The following table collects calculated values of the density and volume per atom for 9 crystals of space group Cm. Each value was obtained with PET-MAD-S 1.6, as implemented in UPET.

```
crystal       density (g/cm³)  volume per atom (Å³)
Ga6As5P                   5.1                22.372
Ta2AsP                   11.8                16.505
AlGa4Sb4As                5.2                27.731
Ge2SnPbAs2P2              6.4                22.032
Y2AlIn3N6                 6.8                12.810
Nb4AsP3                   6.8                16.368
VCrH                      6.5                 8.903
ZrTa2Nb3N6               10.4                10.858
Cd3TeSe2                  5.6                30.946
```

The density ranges from 5.1 g/cm³ for Ga6As5P to 11.8 g/cm³ for Ta2AsP. Crystals with a larger volume per atom tend to have a lower density.

Ta2AsP and VCrH run against this tendency. Ta2AsP has the larger volume per atom (16.505 Å³ against 8.903 Å³), yet its density is higher (11.8 g/cm³ against 6.5 g/cm³). A larger volume per atom does not make Ta2AsP less dense than VCrH. The atoms of Ta2AsP are heavier on average, 116.9 u compared with 34.6 u. Because density is mean atomic mass over volume per atom, the heavier atoms lead to the higher density. Ta2AsP and Nb4AsP3 have nearly the same volume per atom, at 16.505 Å³ and 16.368 Å³. Their densities, however, differ clearly: 11.8 g/cm³ and 6.8 g/cm³.